Band gaps across crystals of space group R-3m

For 10 crystals of space group R-3m, we calculated the band gaps. The calculations used LAK and were carried out in VASP. A separate method, r2SCAN, was used to relax the structures first. No calculation was needed for the mean atomic mass. The chemical formula fixes it.

| crystal | mean atomic mass (u) | band gap (eV) |
|---|---|---|
| Li5Cl2F3 | 16.3 | 5.479 |
| Y4HfTi3O14 | 41.0 | 3.651 |
| Sn2SO3 | 52.9 | 2.630 |
| Sr3Mn2O8 | 38.5 | 1.711 |
| ScInN2 | 46.9 | 1.679 |
| In2TeS | 97.3 | 0.000 |
| Ta4NbC5 | 87.7 | 0.000 |
| GaInBi2 | 150.6 | 0.000 |
| GaInP2 | 61.6 | 0.000 |
| ScInGeO | 62.1 | 0.000 |

Crystals that contain indium number 5 here. They have a mean band gap of 0.336 eV, while the others have one of 2.694 eV. The mean atomic mass and the band gap mostly pull in opposite directions. A higher mean atomic mass usually comes with a smaller band gap. Y4HfTi3O14 and Sr3Mn2O8 break the pattern. The mean atomic mass of Y4HfTi3O14, 41.0 u, is higher than the 38.5 u of Sr3Mn2O8. Even so, its band gap is larger: 3.651 eV against 1.711 eV.